### Crystals that contain lead compared by minimum optical phonon frequency, maximum zone-centre phonon frequency without LO shift, mean nearest-neighbour distance and density

Here are 8 crystals that contain lead with their minimum optical phonon frequency, maximum zone-centre phonon frequency without LO shift, mean nearest-neighbour distance and density, all calculated with SevenNet-l3i5 in SevenNet 0.13.0.

| crystal | structure | min. optical phonon at Γ (cm⁻¹) | max. phonon at Γ, no LO shift (cm⁻¹) | mean nearest-neighbour distance (Å) | density (g/cm³) |
|---|---|---|---|---|---|
| BaZrNbPbO6 | Pmm2 | −66 | 638.52 | 2.2063 | 7.04 |
| Cs2Pb3Bi | R-3m | −64 | 60.07 | 3.6493 | 7.62 |
| BaSrHfPbO6 | F-43m | −141 | 751.02 | 2.2643 | 7.68 |
| Sr2GePbO6 | Fm-3m | −180 | 709.61 | 2.1356 | 6.76 |
| PtPb | P6/mmm | −33 | 168.72 | 2.9167 | 13.84 |
| Sn2Pb3O7 | I4/mmm | −93 | 645.11 | 2.1980 | 8.96 |
| SnPb4Se5 | I4/mmm | −57 | 134.49 | 3.0761 | 7.51 |
| CdPbTe2 | P3m1 | 14 | 135.29 | 2.9454 | 5.69 |

The minimum optical phonon frequency ranges from −180 cm⁻¹ for Sr2GePbO6 up to 14 cm⁻¹ for CdPbTe2. The minimum optical phonon frequency and the maximum zone-centre phonon frequency without LO shift mostly run against each other. A higher minimum optical phonon frequency usually comes with a lower maximum zone-centre phonon frequency without LO shift.

Against this tendency, PtPb has a higher minimum optical phonon frequency than Cs2Pb3Bi (−33 cm⁻¹ against −64 cm⁻¹) and yet a higher maximum zone-centre phonon frequency without LO shift (168.72 cm⁻¹ against 60.07 cm⁻¹). The crystals that contain oxygen (4 of them) have a mean minimum optical phonon frequency of −120 cm⁻¹, the others one of −35 cm⁻¹. A negative phonon frequency in this table stands for an imaginary frequency. It indicates that the structure does not remain stable in this form.